**Crystals of three elements: minimum direct gaps**

Using VASP with MVS, we computed the minimum direct gaps of 14 crystals of three elements. The table gives the values. All calculations started from structures that had been relaxed with r2SCAN. The mean atomic mass in the table was taken from the formula, not calculated.

```
crystal	structure	mean atomic mass (u)	minimum direct gap (eV)
MgCdSe2	I-42d	73.7	2.865
Ga3SbP2	P3m1	65.5	0.777
Al5Sb3As2	Imm2	65.0	1.605
LiZnSb	half-Heusler	64.7	2.615
CdGeP2	I-42d	61.7	1.891
YInN2	I4_1/amd	57.9	2.196
AlInP2	Pmn2_1	50.9	2.355
MgCdS2	I-42d	50.2	3.249
ScInN2	I4_1/amd	46.9	2.474
GaSbO4	C2/m	42.6	2.829
Mg2SeS	P-4m2	39.9	3.946
Mg2SeS	I-42d	39.9	4.234
LiZnN	half-Heusler	28.8	1.438
AlBP2	Pmn2_1	24.9	1.060
```

The mean atomic mass did not follow the minimum direct gap in any clear way here.